The following table holds calculated values. It gives the formation energies for 18 crystals of 5 elements. The calculations used PBE in Quantum ESPRESSO 7.5. The formula of each crystal gives its mean atomic mass. No calculation is involved in that value.

| crystal | formation energy (eV/atom) | mean atomic mass (u) |
|---|---|---|
| LiNbAgSbO6 (R3) | -1.69 | 42.55 |
| BaSrTiRuO6 (P4mm) | -2.45 | 46.99 |
| SrScMnFeO6 (R3) | -2.27 | 33.94 |
| Na2Ca6BiSbO12 (R-3) | -2.23 | 36.78 |
| Ta2Nb2WMoN6 (P-6) | -0.79 | 75.96 |
| AlGaIn4AsP5 (Cm) | -0.31 | 65.48 |
| SrLi2TaNbO7 (I4mm) | -2.75 | 40.61 |
| YSc2Al2InN6 (P1) | -1.24 | 35.97 |
| Sc2Al4GaInO12 (P-1) | -2.59 | 28.72 |
| RbHf2AlS4O2 (Cmmm) | -1.77 | 62.97 |
| Ge3PbTe2SeS (Pmm2) | -0.21 | 98.92 |
| YSc4AlInN7 (Imm2) | -1.35 | 36.33 |
| Zn3Cd3Te2Se2S2 (Pm) | -0.58 | 84.22 |
| ZrHfNb2WN5 (Imm2) | -1.07 | 70.94 |
| Cu2AuAsSeS3 (Cm) | -0.07 | 71.77 |
| La2AlPt4Si2Ge (P4mm) | -1.07 | 121.39 |
| CsKNaScF6 (Pmmm) | -3.26 | 35.39 |
| ZrHf2Ti3C2N4 (Amm2) | -1.46 | 55.99 |

Where the mean atomic mass is higher, the formation energy is usually higher too. BaSrTiRuO6 and YSc2Al2InN6 go against this tendency. The mean atomic mass of BaSrTiRuO6 is higher, at 46.99 u against 35.97 u. Yet its formation energy is lower, at -2.45 eV/atom against -1.24 eV/atom.